### Calculated elastic constant C44, Young's modulus and electronic permittivity of crystals of four elements

For 6 crystals of four elements, the elastic constant C44, Young's modulus and electronic permittivity were determined by calculation. The method was PBE+D3(BJ) and the code was the unnamed code.

| crystal | C44 (GPa) | Young's modulus (GPa) | electronic relative permittivity |
|---|---|---|---|
| WMoSeS3 | 22 | 110.64 | 12.625 |
| ZrHf3P4I4 | 14 | 58.51 | 11.595 |
| Zr3HfP4I4 | 14 | 57.93 | 12.230 |
| Al4TeSe2S | 9 | 46.00 | 7.064 |
| Zn3CdBr2Cl6 | 5 | 26.48 | 3.773 |
| ZnCd3Br2Cl6 | 5 | 23.47 | 3.710 |

Values of the electronic permittivity range from 3.710 for ZnCd3Br2Cl6 to 12.625 for WMoSeS3. A higher electronic permittivity is, for the most part, accompanied by a higher elastic constant C44.